Effective electron mass and minimum direct gap were calculated for 10 crystals of four elements with TPSS in Quantum ESPRESSO and are collected below. Relaxation was done separately, with PBEsol.

```json
[
  {"crystal": "LaYAl2O6 (P4/mmm)", "electron mass (mₑ)": 0.47, "minimum direct gap (eV)": 3.7},
  {"crystal": "Sr2HfTiO6 (Pmm2)", "electron mass (mₑ)": 1.43, "minimum direct gap (eV)": 2.9},
  {"crystal": "Ba2HfTiO6 (Pmm2)", "electron mass (mₑ)": 1.49, "minimum direct gap (eV)": 2.8},
  {"crystal": "YScAl2O6 (P4/mmm)", "electron mass (mₑ)": 0.66, "minimum direct gap (eV)": 2.8},
  {"crystal": "NaLaTi2O6 (P4/mmm)", "electron mass (mₑ)": 0.62, "minimum direct gap (eV)": 2.4},
  {"crystal": "BaCa2Ti3O9 (Cmmm)", "electron mass (mₑ)": 0.57, "minimum direct gap (eV)": 2.3},
  {"crystal": "BaSrTi2O6 (Amm2)", "electron mass (mₑ)": 0.61, "minimum direct gap (eV)": 2.3},
  {"crystal": "MgZn6HgS8 (P3m1)", "electron mass (mₑ)": 0.22, "minimum direct gap (eV)": 1.3},
  {"crystal": "Zn2CdHgS4 (Cm)", "electron mass (mₑ)": 0.13, "minimum direct gap (eV)": 1.1},
  {"crystal": "Zn6CdHgS8 (P3m1)", "electron mass (mₑ)": 0.19, "minimum direct gap (eV)": 1.0}
]
```

In most rows a larger effective electron mass goes with a larger minimum direct gap. Counterexample: effective electron mass of NaLaTi2O6 is larger than that of LaYAl2O6 (0.62 mₑ, 0.47 mₑ), yet the minimum direct gap of NaLaTi2O6 is smaller (2.4 eV, 3.7 eV).

The largest minimum direct gap belongs to LaYAl2O6 (3.7 eV) and the smallest to Zn6CdHgS8 (1.0 eV). The 3 crystals that contain sulfur average 1.1 eV in minimum direct gap. The others average 2.7 eV.